We computed the elastic constant C12 and elastic constant C11 of 15 crystals of space group R-3m at the MACE-MPA-0 level in MACE 0.3.16, and the table gathers the values.

| crystal | C12 (GPa) | C11 (GPa) |
|---|---|---|
| In2AsP | 48.73 | 110.0 |
| Co3Pd | 135.47 | 334.4 |
| Hf5CN4 | 173.39 | 474.5 |
| Pb7Se5S2 | 26.29 | 73.0 |
| CoIrSi4 | 142.12 | 228.7 |
| Fe3Bi3S8 | 27.01 | 76.4 |
| ZrHgN2 | 146.95 | 252.8 |
| Hf2Al3Ir | 96.43 | 240.8 |
| Sr2HgB2O6 | 85.48 | 168.3 |
| V5CN4 | 237.24 | 401.4 |
| Y4InN5 | 88.12 | 299.4 |
| Ti2InFe4As | 116.04 | 259.7 |
| NiRuSi4 | 138.97 | 172.1 |
| W4C3 | 234.23 | 450.1 |
| CoAgAs4 | 82.76 | 117.7 |

Broadly, where the elastic constant C11 is higher, the elastic constant C12 is higher too. Y4InN5 and CoIrSi4 run against this pattern. Y4InN5 has the higher elastic constant C11 (299.4 GPa vs. 228.7 GPa), and still its elastic constant C12, 88.12 GPa, is lower than the 142.12 GPa found for CoIrSi4. Averaged over the 3 crystals that contain carbon, the elastic constant C11 is 442.0 GPa. For the remaining crystals it is 194.4 GPa. The elastic constant C11 is highest for Hf5CN4 (474.5 GPa) and lowest for Pb7Se5S2 (73.0 GPa).